Volume per atom, minimum direct gap and formation energy of crystals that contain fluorine from calculation

Here you find 8 crystals that contain fluorine with their volume per atom, minimum direct gap and formation energy, each calculated with LAK in VASP.

```
crystal            structure  volume per atom (Å³)  minimum direct gap (eV)  formation energy (eV/atom)
CsS3F                    R3m                 35.70                    2.145                       −0.71
BaZnNF                P4/nmm                 16.55                    2.097                       −1.73
CsPbF3      cubic perovskite                 22.48                    3.224                       −2.90
MgAgF3      cubic perovskite                 11.98                    3.305                       −2.97
KMgF3       cubic perovskite                 12.43                    8.659                       −3.69
Ba3Sc2O5F2            I4/mmm                 16.33                    4.429                       −3.72
ThK2F6                 P-62m                 15.70                    7.097                       −4.02
LaLuF6                  P2/m                 15.68                    7.270                       −4.50
```

Of all entries, KMgF3 shows the largest minimum direct gap (8.659 eV) and BaZnNF the smallest (2.097 eV). In general, a larger minimum direct gap goes with a lower formation energy in this table. KMgF3 does not fit this tendency: its minimum direct gap is larger than that of ThK2F6 (8.659 eV against 7.097 eV), yet its formation energy is higher, −3.69 eV/atom against −4.02 eV/atom.